Calculated density and volume per atom of crystals with the cubic Laves structure

Listed below are 16 crystals with the cubic Laves structure with their density and volume per atom, as obtained from r2SCAN+rVV10 calculations in VASP.

| crystal | density (g/cm³) | volume per atom (Å³) |
|---|---|---|
| ZrV2 | 6.55 | 16.3 |
| ScNi2 | 6.76 | 13.3 |
| KBi2 | 7.10 | 35.6 |
| NaBi2 | 7.19 | 34.0 |
| ZrCr2 | 7.31 | 14.8 |
| CaPd2 | 7.51 | 18.6 |
| RbBi2 | 7.59 | 36.7 |
| CaRh2 | 7.79 | 17.5 |
| CsBi2 | 7.98 | 38.2 |
| SrPd2 | 8.31 | 20.0 |
| ZrMo2 | 8.62 | 18.2 |
| ZrCo2 | 8.75 | 13.2 |
| BaPd2 | 9.19 | 21.1 |
| EuPd2 | 10.53 | 19.2 |
| CaPt2 | 12.83 | 18.6 |
| CaIr2 | 13.24 | 17.7 |

Within this set of crystals, the density cannot be inferred from the volume per atom, since no clear connection between the two is present. In this workflow, density is taken as mean atomic mass over volume per atom. A factor of 1.6605 converts u per Å³ into g/cm³.

The 4 crystals that contain bismuth have a mean volume per atom of 36.1 Å³, the remaining ones a mean of 17.4 Å³. Of all entries, CsBi2 has the largest volume per atom, at 38.2 Å³, and ZrCo2 the smallest, at 13.2 Å³. A steady rise of the volume per atom is found along the series CaPd2 18.6 Å³, SrPd2 20.0 Å³, BaPd2 21.1 Å³, in which a single element is replaced by the next one down its group.